Computed volume per atom, minimum direct gap and density for crystals that contain rhenium

The table lists the volume per atom, minimum direct gap and density of 7 crystals that contain rhenium, calculated with PBE in CP2K.

| crystal | volume per atom (Å³) | minimum direct gap (eV) | density (g/cm³) |
|---|---|---|---|
| Mg3ReH7 (P6_3/mmc) | 10.007 | 2.93 | 4.016 |
| Ca2LiReO6 (Fm-3m) | 11.637 | 1.81 | 5.269 |
| Sr2LiReO6 (Fm-3m) | 12.550 | 1.91 | 6.144 |
| Ca3ReH7 (P6_3/mmc) | 13.172 | 1.43 | 3.593 |
| Sr3ReH7 (P6_3/mmc) | 15.724 | 0.97 | 4.379 |
| Ba3ReH7 (P6_3/mmc) | 18.851 | 0.60 | 4.847 |
| CsReO4 (I4_1/amd) | 23.414 | 4.44 | 4.528 |

The density does not follow the minimum direct gap in any clear way here. Of all entries, Sr2LiReO6 reaches the highest density (6.144 g/cm³), while Ca3ReH7 shows the lowest (3.593 g/cm³). For the 3 crystals that contain oxygen, the mean density comes to 5.314 g/cm³. The remaining crystals average 4.209 g/cm³. Replacing one element by the next heavier one in its group gives no steady trend in the density: Mg3ReH7 4.016 g/cm³, Ca3ReH7 3.593 g/cm³, Sr3ReH7 4.379 g/cm³, Ba3ReH7 4.847 g/cm³.